We calculated mean nearest-neighbour distance and density for 13 crystals of space group P3m1 that contain nitrogen. All values come from GFN1-xTB calculations carried out in tblite.

```
crystal	mean nearest-neighbour distance (Å)	density (g/cm³)
HfTi5CN5	2.09	7.259
ZnIn6SnN8	2.16	6.324
Ga2In3SbN6	2.10	6.182
Ga2In3AsN6	2.07	5.881
Ga2In3BN6	1.96	5.856
Ga3InAsN3	2.11	5.591
B6As3P2N	1.91	4.365
B4AsN3	1.63	4.293
AlB5As2N4	1.75	3.620
AlB5N6	1.58	3.378
AlB3N4	1.60	3.311
B3PN2	1.63	3.224
AlB5P2N4	1.67	2.583
```

Among these crystals, HfTi5CN5 has the highest density, 7.259 g/cm³, and AlB5P2N4 has the lowest, 2.583 g/cm³. On the whole, mean nearest-neighbour distance and density rise together in this table: where the mean nearest-neighbour distance is larger, the density is mostly higher too.

A departure from this pattern is seen for AlB5P2N4 and AlB5N6. Their mean nearest-neighbour distances are 1.67 Å and 1.58 Å, so AlB5P2N4 has the larger mean nearest-neighbour distance, but the densities are 2.583 g/cm³ and 3.378 g/cm³, so the density of AlB5P2N4 is lower. Averaged over the 8 crystals that contain boron, the density is 3.829 g/cm³, while the remaining crystals average 6.247 g/cm³.